The table below lists the gap between filled and empty levels, maximum atomic spin moment and change in volume per atom of 9 point defects in crystals that contain zirconium, calculated with r2SCAN in the unnamed plane-wave code.

| crystal | crystal structure | defect | gap between filled and empty levels (eV) | max. spin moment of an atom (μB) | change in volume (%) |
|---|---|---|---|---|---|
| BaZrO3 | cubic perovskite | 8.33% P | 0.00 | 0.48 | 8.4 |
| ZrSiO4 | C2 | 25% Ga | 1.29 | 0.41 | 4.8 |
| Zr2HfTiO8 | C222 | Y-doped, cell of 36 atoms | 0.68 | 0.59 | 1.7 |
| Mg2ZrO4 | I-42d | 6.25% N | 2.04 | 0.64 | 1.2 |
| ZrHf3O8 | P-42m | In-doped, cell of 48 atoms | 0.00 | 0.04 | 0.7 |
| ZrTiO4 | Pmc2_1 | N-doped, cell of 24 atoms | 1.11 | 0.60 | 0.6 |
| La4Zr3HfO14 | R-3m | F-doped, cell of 44 atoms | 1.02 | 0.09 | −0.1 |
| ZrO2 | P2_1/c | 12.5% Ru | 0.55 | 1.25 | −0.8 |
| ZrSe2 | P2_1/c | 25% Nb | 0.20 | 0.65 | −1.3 |

Knowing the gap between filled and empty levels of one of these crystals doesn't tell you much about its maximum atomic spin moment.